Crystals of space group P4/mmm that contain germanium: density, volume per atom and maximum atomic spin moment

I calculated the density, volume per atom and maximum atomic spin moment of 9 crystals of space group P4/mmm that contain germanium with PBE. The program used was Quantum ESPRESSO 7.5. The results are collected in the table. The mean atomic mass depends only on the chemical formula. It is therefore not a calculated property.

| crystal | mean atomic mass (u) | density (g/cm³) | volume per atom (Å³) | max. spin moment of an atom (μB) |
|---|---|---|---|---|
| YMn2Ge2C | 59.3 | 7.06 | 13.951 | 0.63 |
| Fe6PtGe | 75.3 | 10.03 | 12.471 | 2.68 |
| Mn6SiGe | 53.8 | 7.56 | 11.822 | 1.86 |
| Fe6SiGe | 54.5 | 7.73 | 11.707 | 2.22 |
| Mn6GePbC2 | 63.3 | 8.99 | 11.697 | 2.08 |
| Mn6InGeC2 | 54.1 | 7.80 | 11.520 | 2.21 |
| Mn6GeSnC2 | 54.5 | 7.99 | 11.326 | 1.20 |
| Co6SiGe | 56.8 | 8.56 | 11.011 | 1.15 |
| Mn6SiGeC2 | 45.4 | 7.06 | 10.694 | 0.99 |

In most cases, a higher density goes with a higher mean atomic mass. Comparing Mn6InGeC2 and YMn2Ge2C shows an exception. The density is higher for Mn6InGeC2 (7.80 g/cm³) than for YMn2Ge2C (7.06 g/cm³). The mean atomic mass, however, is lower for Mn6InGeC2 (54.1 u) than for YMn2Ge2C (59.3 u). Heavier atoms would make YMn2Ge2C denser. Its atoms, however, take up more room than those of Mn6InGeC2. The volumes per atom are 13.951 Å³ and 11.520 Å³. Because density is mean atomic mass divided by volume per atom, YMn2Ge2C ends up less dense.